Calculations with rSCAN in VASP 6.6.1 gave the minimum direct gaps of the 10 crystals of space group I4/mmm in this table. Structures: relaxed with PBEsol before the calculations reported here. The formula alone fixes the mean atomic mass, so it is not a result of the calculations.

| crystal | minimum direct gap (eV) | mean atomic mass (u) |
|---|---|---|
| Ba2MgI2Cl4 | 4.140 | 77.17 |
| Y2In3N5 | 1.107 | 59.23 |
| Ba3In2O6 | 1.939 | 67.06 |
| Y2Ga3N5 | 0.885 | 45.70 |
| Y2Sc3N5 | 0.477 | 38.27 |
| Ba3Sc2O6 | 2.333 | 54.35 |
| Ba3Bi2O6 | 1.173 | 84.18 |
| CsBrF | 3.027 | 77.27 |
| Ba3Y2O6 | 2.956 | 62.35 |
| Y2Sc2InN5 | 0.663 | 45.26 |

Crystals with a larger minimum direct gap mostly have a higher mean atomic mass. Ba3Y2O6 breaks this tendency: its minimum direct gap is larger than that of Ba3Bi2O6 (2.956 eV against 1.173 eV), yet its mean atomic mass is lower (62.35 u against 84.18 u). Ba2MgI2Cl4 has the largest minimum direct gap in the table, 4.140 eV. Y2Sc3N5 has the smallest minimum direct gap, 0.477 eV. The 4 crystals that contain nitrogen have a mean minimum direct gap of 0.783 eV, the others one of 2.595 eV.